For 18 crystals of space group P1, we collect here the density, volume per atom and band gap as calculated with r2SCAN using GPAW. Note on the columns: the mean atomic mass is derived from the formula, not from the calculations.

```
crystal       density (g/cm³)  volume per atom (Å³)  mean atomic mass (u)  band gap (eV)
Al4Co2CuPt              7.802                12.887                 60.55           0.00
Si3Ge2Sn3               5.123                23.726                 73.21           0.00
TaNbMo2As8              8.378                17.592                 88.76           0.00
Al2CuAgTe4              5.240                29.145                 91.97           0.38
Cd2GeSnAsP3             4.931                24.584                 73.00           0.75
AlGaInSb3               5.180                30.819                 96.13           0.78
In2CdTe4                5.620                35.984                121.78           0.85
Al2Cu2TeSeS2            4.397                21.323                 56.47           1.66
Al5Ga3As8               4.270                22.929                 58.97           1.75
Ge2SnS4O2               3.582                21.854                 47.13           1.87
Ge2SnS5O                3.453                23.523                 48.92           2.02
Ge2SnS2O4               4.064                17.801                 43.57           2.24
Na6B2Se5S               3.022                23.018                 41.89           2.51
TiGe2S2O4               3.351                17.689                 35.69           2.54
Na4MgZnSi2O8            3.007                12.627                 22.86           4.14
Si3GeN4O2               3.284                12.385                 24.49           4.87
Si11GeN16               3.370                10.657                 21.63           5.01
SiGeO4                  2.550                17.875                 27.45           5.06
```

Of all entries, In2CdTe4 shows the largest volume per atom, 35.984 Å³, and Si11GeN16 the smallest, 10.657 Å³. Looking down the table, the crystals with a higher mean atomic mass mostly show a larger volume per atom as well. TaNbMo2As8 does not fit this tendency: its mean atomic mass is higher than that of Na6B2Se5S (88.76 u against 41.89 u), yet its volume per atom is smaller (17.592 Å³ against 23.018 Å³).